Crystals of space group I4/mmm that contain germanium, densities of states near the Fermi level from calculation

For 12 crystals of space group I4/mmm that contain germanium, densities of states near the Fermi level were computed at the PBEsol level using FLEUR MaX-R8.1 and are summarized in the table. The mean atomic mass column is obtained from composition alone, not from the calculations.

| crystal | mean atomic mass (u) | DOS within 0.2 eV of the Fermi level (states/eV per atom) |
|---|---|---|
| LaNi2Ge2 | 80 | 0.80 |
| YNi2Ge2 | 70 | 0.65 |
| CaNi2Ge2 | 61 | 0.62 |
| CaPd2Ge2 | 80 | 0.51 |
| CaRu2Ge2 | 77 | 0.48 |
| CaCo2Ge2 | 61 | 0.45 |
| ZrAgGe | 91 | 0.28 |
| LaCu2Ge2 | 82 | 0.28 |
| HfCuGe | 105 | 0.27 |
| HfAuGe | 149 | 0.27 |
| YCu2Ge2 | 72 | 0.23 |
| HgGe4S5 | 65 | 0.16 |

The data give no consistent trend linking mean atomic mass to density of states near the Fermi level. Crystals that contain nickel (3 in total) show a mean density of states near the Fermi level of 0.69 states/eV per atom, compared with 0.33 states/eV per atom for the others.